**Results for point defects in crystals that contain rubidium: outward shift of the neighbours, maximum gap near the Fermi level and maximum shift of a host atom**

We calculated the outward shift of the neighbours, maximum gap near the Fermi level and maximum shift of a host atom of 14 point defects in crystals that contain rubidium with PBE, using VASP 6.6.1, and the results are given below.

```
crystal     crystal structure                                                                       defect  mean outward shift of neighbours (Å)  max. gap near the Fermi level (eV)  max. shift of a host atom (Å)
Rb3NbO8                 I-42m                                    O vacancy (5-fold site), cell of 23 atoms                                 −0.63                                 2.7                            0.6
CsRbCl2O6                 R3m                                   Cl vacancy (site 1 of 2), cell of 29 atoms                                 −0.46                                 2.8                            1.4
RbLaS2                   R-3m  La-on-Rb antisite, −2% biaxial strain in the (0001) plane, cell of 28 atoms                                 −0.28                                 2.2                            0.3
Rb2Mg2BiSb               P4mm                                                 Bi vacancy, cell of 23 atoms                                 −0.10                                 0.5                            0.1
RbI                 rock salt                                                  I vacancy, cell of 31 atoms                                 −0.01                                 3.2                            0.0
RbLaO2                   R-3m                                                 Rb vacancy, cell of 27 atoms                                  0.10                                 3.7                            0.1
Rb2PtS2                  Immm                                           S-on-Pt antisite, cell of 35 atoms                                  0.11                                 1.1                            0.1
Rb2S             antifluorite                                                 Rb vacancy, cell of 23 atoms                                  0.14                                 2.0                            0.2
RbKSn2O3                 R-3m                                                 Rb vacancy, cell of 27 atoms                                  0.16                                 1.5                            0.2
RbBr                rock salt                                                 Rb vacancy, cell of 31 atoms                                  0.16                                 4.3                            0.2
RbKPt4Se6                 R3m                                   Pt vacancy (6-fold site), cell of 23 atoms                                  0.19                                 0.8                            0.9
RbLi6BiO6                R-3m                                                  O vacancy, cell of 27 atoms                                  0.24                                 1.2                            0.4
CsRbH2                   R-3m                                                 Cs vacancy, cell of 27 atoms                                  0.27                                 2.8                            0.3
Rb3AuO2                  R-3c                                                 Rb vacancy, cell of 23 atoms                                  0.29                                 2.0                            0.7
```

In this set, the outward shift of the neighbours did not follow the maximum shift of a host atom in any recognisable pattern. The Cl vacancy in CsRbCl2O6 had the largest maximum shift of a host atom, 1.4 Å, and the I vacancy in RbI the smallest, 0.0 Å.